## Table of electron affinity, band gap and ionisation energy for films that contain barium

The table below covers 9 films that contain barium. For each one it gives the electron affinity, band gap and ionisation energy as I computed them with HSE06 in VASP 6.6.1. The structures were relaxed beforehand with PBE, not with the method used for these values.

```
crystal,crystal structure,film,electron affinity (eV),band gap (eV),ionisation energy (eV)
Ba3Zn2As4(010),C2/m,9.0 Å,2.695,0.543,3.238
BaSrMg4N4(110),–,"11 Å, Sr at the surface",3.001,0.458,3.459
BaCaMg4N4(110),–,"11 Å, Ca at the surface",3.248,0.595,3.842
BaCd2As2(10-11),P-3m1,7.1 Å,2.648,1.388,4.036
BaTe(110),rock salt,7.5 Å,2.469,1.572,4.041
BaS(110),rock salt,9.1 Å,1.427,3.089,4.516
Ba2S3(110),I4_1md,8.6 Å,1.630,3.107,4.737
BaHCl(100),P4/nmm,8.8 Å,1.032,4.696,5.728
Ba2ScTaS6(11-20),R-3,10.6 Å,4.710,1.660,6.370
```

As a rough trend, the entries with a larger band gap also have a higher ionisation energy. It doesn't hold for every pair. For Ba2S3(110) I get a band gap of 3.107 eV and an ionisation energy of 4.737 eV, for Ba2ScTaS6(11-20) a band gap of 1.660 eV and an ionisation energy of 6.370 eV, so Ba2S3(110) has the larger band gap but its ionisation energy is lower. Of all the entries, BaHCl(100) comes out with the largest band gap (4.696 eV), while the smallest band gap belongs to BaSrMg4N4(110) (0.458 eV).